# Numerical experiment: density of states near the Fermi level and maximum atomic spin moment of films with (001) faces

The table lists the density of states near the Fermi level and maximum atomic spin moment of 13 films with (001) faces, all calculated with r2SCAN in VASP 6.6.1. Structural relaxation preceded these calculations and was done with PBE.

| crystal | crystal structure | film | DOS within 0.2 eV of the Fermi level (states/eV per atom) | max. spin moment of an atom (μB) |
|---|---|---|---|---|
| Cs2Mo(001) | Pnma | 18.9 Å | 0.64 | 4.022 |
| Mn2As(001) | P4/nmm | 12.6 Å | 0.58 | 3.899 |
| MnGe(001) | P2_13 | 9.5 Å | 0.53 | 3.560 |
| LaMnSi2(001) | Cmcm | 8.1 Å | 0.52 | 3.469 |
| Fe(001) | bcc | 14.2 Å | 0.66 | 3.145 |
| MnP(001) | Pnma | 8.8 Å | 0.59 | 3.099 |
| SrMnPbO4(001) | – | 12 Å, Pb at the surface | 0.09 | 2.817 |
| Fe4B3(001) | C2/c | 7.5 Å | 0.46 | 2.791 |
| FeGe(001) | P2_13 | 7.0 Å | 0.63 | 2.590 |
| Co3Ir2(001) | Immm | 12.9 Å | 1.13 | 2.081 |
| Co5Ru(001) | P2/m | 6.2 Å | 1.03 | 2.032 |
| CoSe2(001) | Pa-3 | 11.7 Å | 0.24 | 1.123 |
| Sr2VO4(001) | I4/mmm | 19.2 Å | 0.33 | 1.019 |

As far as this table goes, the density of states near the Fermi level does not follow the maximum atomic spin moment in any clear way.